Volume per atom and density of crystals of space group P-4m2 that contain chlorine, a worked exercise

The volume per atom and density of 7 crystals of space group P-4m2 that contain chlorine appear in the table that follows. They come from calculations with PET-OMat-S+D3(BJ), carried out in UPET 0.3.1. The mean atomic mass column is obtained from the formula alone, not from the computed results.

| crystal | volume per atom (Å³) | mean atomic mass (u) | density (g/cm³) |
|---|---|---|---|
| MgCl2 | 25.982 | 31.7 | 2.0 |
| LiAlCl4 | 19.538 | 29.3 | 2.5 |
| Na2Pb2I3Cl3 | 42.359 | 94.7 | 3.7 |
| MgHgCl4 | 27.093 | 61.1 | 3.7 |
| ZnHgCl4 | 26.471 | 68.0 | 4.3 |
| CdHgCl4 | 26.279 | 75.8 | 4.8 |
| HgICl | 33.952 | 121.0 | 5.9 |

The largest volume per atom in the table belongs to Na2Pb2I3Cl3, at 42.359 Å³, and the smallest to LiAlCl4, at 19.538 Å³. The volume per atom and the mean atomic mass broadly rise together: the crystals with a larger volume per atom are, for the most part, those with a higher mean atomic mass. Compare MgHgCl4 with CdHgCl4. The volume per atom of MgHgCl4 is larger (27.093 Å³ against 26.279 Å³), while its mean atomic mass is lower (61.1 u against 75.8 u). MgCl2 and CdHgCl4 have almost the same volume per atom, 25.982 Å³ and 26.279 Å³, but clearly different mean atomic masses: 31.7 u and 75.8 u.